Lattice parameter a and minimum optical phonon frequency in crystals with the antifluorite structure, calculated values

PET-OMat-S calculations in UPET supply the lattice parameter a and minimum optical phonon frequency for the 10 crystals with the antifluorite structure of this table.

```
crystal,a (Å),min. optical phonon at Γ (cm⁻¹)
In2Bi,7.50,82
In2Pb,7.43,63
Cd2Pb,7.17,56
Mg2Si,6.37,257
In2Ni,6.23,128
Pt2P,5.76,118
Pt2Si,5.73,156
Pd2Si,5.73,185
Al2Co,5.66,280
Ni2Si,5.31,243
```

Of the crystals listed, In2Bi has the largest lattice parameter a, at 7.50 Å, and Ni2Si the smallest, at 5.31 Å. As a rule, the minimum optical phonon frequency is lower where the lattice parameter a is larger, with some exceptions. One exception is Mg2Si. It has a larger lattice parameter a than Pt2Si, 6.37 Å against 5.73 Å, but a higher minimum optical phonon frequency, 257 cm⁻¹ against 156 cm⁻¹. For the 3 crystals that contain indium, the mean lattice parameter a comes to 7.05 Å. For the others it comes to 5.96 Å. For Pd2Si and Al2Co, the lattice parameter a is close, at 5.73 Å and 5.66 Å. The minimum optical phonon frequency, at 185 cm⁻¹ and 280 cm⁻¹, is not.